For 13 crystals of space group Imm2, density and mean nearest-neighbour distance were calculated with SevenNet-l3i5 in SevenNet 0.13.0, and the table gives the results. Some of these crystals exist only on paper, and calculations like these do not tell whether all of them can be made.

```
crystal,density (g/cm³),mean nearest-neighbour distance (Å)
Al2Ga2InSb5,4.9,2.7052
Ca6SiGeO2,2.9,2.5191
SiGe4Sn,4.9,2.4913
Sc2AlIn2N5,5.9,2.2079
NaNO2,2.0,1.5838
MgCd2Se3,4.6,2.6320
ZrHf3N4,12.0,2.2637
BaAl2In2,5.1,2.9575
Si9C,2.4,2.1943
Ga4InP5,4.2,2.3992
Zr2SiGeO8,5.1,1.8769
Cd4HgTe5,5.9,2.8693
In3AsN2,6.3,2.2816
```

Density and mean nearest-neighbour distance show no clear relation in this table. Of all entries, ZrHf3N4 has the highest density (12.0 g/cm³) and NaNO2 the lowest (2.0 g/cm³). The density averages 3.3 g/cm³ among the 3 crystals that contain oxygen and 5.6 g/cm³ among the rest.